Survey of band gaps in crystals that contain oxygen

Using GPAW 26.7.0 with HSE06@PBE, we computed the band gaps for a set of 14 crystals that contain oxygen, listed in the table that follows. Structural relaxation was done in a separate step with r2SCAN, ahead of these calculations. Unlike the other columns, the mean atomic mass is taken straight from the formula. Keep in mind that these calculations say nothing about whether every crystal here can be made. Some are known only on paper.

| crystal | structure | band gap (eV) | mean atomic mass (u) |
|---|---|---|---|
| HfSiO4 | P-6m2 | 6.357 | 45.1 |
| ZrHfPb2O6 | P4mm | 3.258 | 78.0 |
| HfAl2PbO6 | R32 | 3.811 | 53.6 |
| SiO2 | Ama2 | 7.575 | 20.0 |
| Zr3Hf3N4O6 | Cm | 4.325 | 60.1 |
| Ba2YTaO6 | P4/mmm | 2.599 | 64.1 |
| ZrGeO4 | I-4m2 | 4.622 | 38.0 |
| SrCaHf2O6 | Amm2 | 5.614 | 58.1 |
| MoPb2O5 | C2/m | 3.942 | 73.8 |
| ZrHfO4 | P4/nbm | 5.691 | 55.6 |
| Li2TaNbO6 | Pmm2 | 4.438 | 38.4 |
| Ba2SO | P4/mmm | 3.033 | 80.7 |
| NaBiO3 | R3c | 1.410 | 56.0 |
| Sr4Sb2O | I4/mmm | 1.669 | 87.1 |

Crystals with a higher mean atomic mass mostly have a smaller band gap, though the trend is not strict. Compare ZrHfPb2O6 with NaBiO3: the mean atomic mass is higher for ZrHfPb2O6 (78.0 u against 56.0 u), while the band gap is larger (3.258 eV against 1.410 eV). SrCaHf2O6 does not follow the tendency either. Its mean atomic mass of 58.1 u is higher than the 53.6 u of HfAl2PbO6, while its band gap of 5.614 eV is larger than that of HfAl2PbO6, which is 3.811 eV. At the top of the range, the band gap of SiO2 is largest, at 7.575 eV. At the bottom sits NaBiO3, with 1.410 eV. ZrHfO4 and NaBiO3 have nearly the same mean atomic mass (55.6 u and 56.0 u), but their values of band gap differ clearly: 5.691 eV against 1.410 eV.